Maximum atomic spin moment and maximum gap near the Fermi level of point defects in crystals that contain nitrogen

The following table collects the maximum atomic spin moment and maximum gap near the Fermi level for 7 point defects in crystals that contain nitrogen. Every entry comes from a calculation with HSE06@PBE in GPAW. Before these calculations, the crystal structures had been relaxed with PBEsol.

| crystal | crystal structure | defect | max. spin moment of an atom (μB) | max. gap near the Fermi level (eV) |
|---|---|---|---|---|
| Sr2NCl | R-3m | Cl vacancy, +1% biaxial strain in the (0001) plane, cell of 27 atoms | 0.01 | 0.99 |
| LaBN2 | P-1 | B vacancy (site 1 of 3), cell of 23 atoms | 0.12 | 1.60 |
| AlN | wurtzite | C-doped, +0.75% biaxial strain in the (0001) plane, cell of 36 atoms | 0.18 | 3.52 |
| Si3Ge3N8 | C2 | N vacancy (site 3 of 4), cell of 27 atoms | 0.19 | 1.58 |
| BN | – | Sn-doped, sheet, cell of 32 atoms | 0.19 | 3.70 |
| GaAl3N4 | P-43m | Al vacancy, cell of 31 atoms | 0.22 | 2.48 |
| Al2Ga2InN5 | Cm | Al vacancy (site 2 of 2), cell of 29 atoms | 0.26 | 0.98 |

The maximum gap near the Fermi level and the maximum atomic spin moment do not seem to follow each other here in any clear way. If we sort by maximum atomic spin moment, the Al vacancy in Al2Ga2InN5 comes out on top with 0.26 μB and the Cl vacancy in Sr2NCl ends up last with 0.01 μB.